The table lists the volume per atom and minimum direct gap of 8 crystals of four elements, as calculated with r2SCAN in VASP.

```
crystal,structure,volume per atom (Å³),minimum direct gap (eV)
Li2TiSiO5,P4/nmm,10.056,4.1
ScAlGa2N4,Pm,11.906,3.2
Ti2SnPb3O9,Pm,13.069,2.6
Al5GaAs5P,Cm,22.428,2.1
Al4SbAs2P,I-4,23.738,1.5
NaLiY2Se4,Cm,24.249,1.9
Mg5PbSe3S3,Cm,26.084,2.8
CsPbI2Br,P4/mmm,47.938,1.7
```

Where the volume per atom is larger, the minimum direct gap is usually smaller. One exception is given by Mg5PbSe3S3 and Al5GaAs5P, with values of volume per atom of 26.084 Å³ and 22.428 Å³ and values of minimum direct gap of 2.8 eV and 2.1 eV. Here the crystal with the larger volume per atom, Mg5PbSe3S3, has the larger minimum direct gap.